**Calculated distance to the site's neighbours, density of states near the Fermi level and change in volume per atom of point defects in crystals that contain titanium**

The distance to the site's neighbours, density of states near the Fermi level and change in volume per atom of 12 point defects in crystals that contain titanium appear in the table that follows. They come from calculations with HSE12s, carried out in the unnamed code.

```
crystal    crystal structure                      defect  mean distance to neighbours (Å)  DOS within 0.4 eV of the Fermi level (states/eV per atom)  change in volume (%)
Ti3In               P6_3/mmc  Zn-doped, cell of 24 atoms                             2.88                                                       0.80                 -1.30
Ti3Au                  Pm-3n                    12.5% Ni                             2.78                                                       0.75                 -1.19
TiN                rock salt  Si-doped, cell of 54 atoms                             1.93                                                       0.31                 -0.63
Ti2InN              P6_3/mmc  Cd-doped, cell of 32 atoms                             3.01                                                       0.40                  0.26
TiAlCu2              Heusler  Nb-doped, cell of 32 atoms                             2.65                                                       0.35                  0.45
TiIr3             Cu3Au type  Ta-doped, cell of 32 atoms                             2.72                                                       0.47                  0.51
Ti2GaC              P6_3/mmc  Sn-doped, cell of 32 atoms                             2.96                                                       0.26                  0.92
Ti2Pd                 I4/mmm  Zr-doped, cell of 27 atoms                             2.98                                                       0.55                  1.53
Ti4Co7Ge6              Im-3m                    8.33% Sb                             2.49                                                       0.47                  1.99
TiS                  WC type  Sn-doped, cell of 36 atoms                             2.62                                                       0.19                  2.52
Ti4O5                   I4/m                    6.25% Cd                             2.20                                                       0.19                  2.93
Ti4AlRu5              P4/mmm                      25% Hf                             2.89                                                       0.19                  3.83
```

The change in volume per atom is largest for Ti4AlRu5 with 25% Hf (3.83 %) and smallest for Zn-doped Ti3In (-1.30 %). Crystals with a higher density of states near the Fermi level tend, on the whole, to have a smaller change in volume per atom. This does not hold for every pair. Although the density of states near the Fermi level of Zr-doped Ti2Pd (0.55 states/eV per atom) is higher than that of Si-doped TiN (0.31 states/eV per atom), the change in volume per atom of Zr-doped Ti2Pd is larger: 1.53 % against -0.63 %. Comparing Ti4Co7Ge6 with 8.33% Sb with Nb-doped TiAlCu2 gives another exception. Although Ti4Co7Ge6 with 8.33% Sb has the higher density of states near the Fermi level, at 0.47 states/eV per atom against 0.35 states/eV per atom, its change in volume per atom of 1.99 % is larger than the 0.45 % found for Nb-doped TiAlCu2.